# Table of densities of states near the Fermi level for crystals of space group R3m

The values below are calculated, not measured. They give the densities of states near the Fermi level of 6 crystals of space group R3m, from PBE+SOC runs in GPAW. The structures used here come from an earlier relaxation with PBE. Unlike the other columns, the mean atomic mass follows directly from the formula.

```
crystal	mean atomic mass (u)	DOS within 0.2 eV of the Fermi level (states/eV per atom)
Cs2Ba3Sr3	117.6	1.67
TaNbMo3	112.3	0.54
Rb2Ba3Sr3	105.7	1.45
GaInSbP	84.3	0.13
Ga2SbN	68.8	0.31
Ga2AsN	57.1	0.13
```

Split the table in two. The 3 crystals that contain gallium have a mean density of states near the Fermi level of 0.19 states/eV per atom. The remaining ones average 1.22 states/eV per atom. As a rule, the mean atomic mass is higher where the density of states near the Fermi level is higher. The rule does not always hold. Among the departures from this tendency is Rb2Ba3Sr3. Its density of states near the Fermi level of 1.45 states/eV per atom exceeds the 0.54 states/eV per atom of TaNbMo3, whereas its mean atomic mass (105.7 u) is lower than the 112.3 u found for TaNbMo3.